Listed below are the distance to the site's neighbours and change in volume per atom of 12 point defects in crystals that contain titanium. All values were calculated at the LDA level, with GPAW used throughout.

```
crystal    crystal structure                                                               defect  mean distance to neighbours (Å)  change in volume (%)
Ti3Au                  Pm-3n                                                             16.7% Hf                           2.9474                  4.04
Sr2TiO4               I4/mmm                                                             12.5% Se                           2.8779                 23.43
TiTaAl6                 Cmmm  Sn-doped, +1.5% biaxial strain in the (001) plane, cell of 32 atoms                           2.8628                  0.62
TiGe2                   Fddd                                                               25% Hf                           2.7960                  3.04
TiSnS4                 P-3m1                                                               25% Cl                           2.7516                  2.98
ZrHfTi2S8               P2/m                                                             12.5% As                           2.6430                 -0.75
TiRu               CsCl type                                                                25% W                           2.6262                  1.20
TiCo2Sn              Heusler                                                               25% Mo                           2.5674                  0.59
Ti4AlN3             P6_3/mmc                                                              16.7% S                           2.4219                  5.88
TiMo3N4                P-3m1                                                                25% S                           2.4012                 10.41
HfTiN2                P4/mmm                                                                25% C                           2.1839                  1.47
SrTiO3      cubic perovskite                                                               25% Bi                           2.0959                  8.29
```

The change in volume per atom and the distance to the site's neighbours appear to be unrelated within this set.